Computed distance to the site's neighbours and change in volume per atom across point defects in crystals that contain lutetium

All values below come from PET-OMat-S calculations in UPET and give the distance to the site's neighbours and change in volume per atom of 19 point defects in crystals that contain lutetium.

| crystal | crystal structure | defect | mean distance to neighbours (Å) | change in volume (%) |
|---|---|---|---|---|
| LuB2C2 | P4/mbm | 12.5% N | 1.53 | -0.34 |
| LuNbSi2O8 | I-4m2 | Ga-doped, cell of 36 atoms | 1.81 | 2.41 |
| LuVO4 | I4_1/a | Ti-doped, cell of 24 atoms | 1.85 | 0.72 |
| LuYTa2O8 | C2 | 12.5% N | 2.00 | 1.11 |
| LuNi2B2C | I4/mmm | 25% Cu | 2.16 | 1.33 |
| LuAl3N4 | P3m1 | 16.7% Cd | 2.25 | 5.70 |
| LuSc3N4 | R-3m | Zr-doped, cell of 32 atoms | 2.26 | 0.26 |
| LuAl3O6 | R3 | Hg-doped, cell of 40 atoms | 2.37 | 2.32 |
| LuY2ScO6 | R3 | Cd-doped, cell of 40 atoms | 2.41 | 0.07 |
| LuF3 | P-3m1 | Ba-doped, cell of 36 atoms | 2.55 | 6.50 |
| LuFe2 | cubic Laves | Cu-doped, cell of 24 atoms | 2.58 | 0.91 |
| LuGa5Co | P4/mmm | Sn-doped, cell of 28 atoms | 2.61 | 1.77 |
| Cs2LiLuCl6 | Fm-3m | Sb-doped, cell of 40 atoms | 2.67 | 0.95 |
| LaLuO3 | Pnma | 8.33% Cl | 2.74 | 6.50 |
| LuTlSe2 | R-3m | 12.5% P | 2.78 | -1.98 |
| LuBi | rock salt | 6.25% Si | 2.90 | -1.47 |
| KLuS2 | R-3m | 25% Sr | 3.06 | -3.56 |
| LuInAu2 | Heusler | Pb-doped, cell of 32 atoms | 3.09 | 1.09 |
| Lu4P2S3 | P-6m2 | Ge-doped, cell of 27 atoms | 3.12 | 1.19 |

Sorted by distance to the site's neighbours, the crystals show no clear pattern in change in volume per atom. With almost equal distances to the site's neighbours (2.74 Å and 2.78 Å), LaLuO3 with 8.33% Cl and LuTlSe2 with 12.5% P still differ clearly in change in volume per atom: 6.50 % against -1.98 %. The largest distance to the site's neighbours belongs to Ge-doped Lu4P2S3 (3.12 Å), the smallest to LuB2C2 with 12.5% N (1.53 Å).